Calculated band gap and mean nearest-neighbour distance of crystals that contain barium

The band gap and mean nearest-neighbour distance given here for 10 crystals that contain barium are calculated values, obtained with rMS-RPBEl in VASP 6.6.1. The mean atomic mass listed in the table is obtained from the formula alone.

```
crystal           structure  band gap (eV)  mean nearest-neighbour distance (Å)  mean atomic mass (u)
Ba2ZrTaO6             Fm-3m          0.000                                2.230                  64.3
BaPtSi3                I4mm          0.000                                2.644                  83.3
Ba3ZnO                Pm-3m          0.000                                2.984                  98.7
BaWO4                I4_1/a          4.933                                1.967                  64.2
BaBiO3                  R-3          0.000                                2.293                  78.9
Ba2SiO4              I4/mmm          3.568                                2.083                  52.4
BaSnO3     cubic perovskite          0.803                                2.259                  60.8
Ba2ScRuO6             Fm-3m          0.379                                2.180                  51.7
Ba2BiPO6              Fm-3m          2.600                                2.054                  61.1
BaSbO3                  R-3          0.600                                2.220                  61.4
```

Crystals with a larger mean nearest-neighbour distance tend to have a smaller band gap. An exception is formed by BaSnO3 and Ba2ScRuO6: BaSnO3 has the larger mean nearest-neighbour distance (2.259 Å against 2.180 Å), yet its band gap is larger (0.803 eV against 0.379 eV).